Listed below are the minimum direct gaps of 14 crystals that contain zinc, as calculated with PBE+U in VASP 6.6.1. All calculations start from structures relaxed beforehand with PBE. The mean atomic mass is taken from the formula of each crystal rather than from the calculations.

\begin{tabular}{lrrr}
\hline
crystal & structure & minimum direct gap (eV) & mean atomic mass (u) \\
\hline
MgTi2ZnO6 & R3 & 3.9 & 28.14 \\
ZnSiN2 & P2\_1/c & 3.4 & 30.37 \\
ZnSiO3 & C2/m & 3.0 & 28.29 \\
ZnS & P6\_3mc & 2.4 & 48.72 \\
MgZnO2 & Pmn2\_1 & 2.3 & 30.42 \\
Zn2As2O7 & C2/m & 2.2 & 35.69 \\
ZnGeN2 & Pna2\_1 & 1.9 & 41.51 \\
Zn2GeSnO6 & R3 & 1.5 & 41.81 \\
Zn2Cd3S5 & R3m & 1.3 & 62.83 \\
Li2Zn2AsP & R3m & 1.2 & 41.76 \\
ZnGeP2 & Pna2\_1 & 1.2 & 49.99 \\
Zn6Hg2SeS7 & P3m1 & 0.8 & 68.55 \\
ZnWO3 & C2/m & 0.4 & 59.44 \\
ZnGeAs2 & Pna2\_1 & 0.2 & 71.96 \\
\hline
\end{tabular}

Of all crystals here, ZnGeAs2 comes out with the smallest minimum direct gap, 0.2 eV. At the other end is MgTi2ZnO6, with 3.9 eV. The minimum direct gap and the mean atomic mass tend to move in opposite directions: where the minimum direct gap is larger, the mean atomic mass is usually lower. ZnS and ZnGeN2 go against this tendency. With a minimum direct gap of 2.4 eV, ZnS is above ZnGeN2 (1.9 eV), while the mean atomic mass of ZnS, 48.72 u, is higher than that of ZnGeN2, 41.51 u. Along ZnGeN2 1.9 eV, ZnGeP2 1.2 eV, ZnGeAs2 0.2 eV, where one element is replaced by the next one down its group, the minimum direct gap goes down at each step.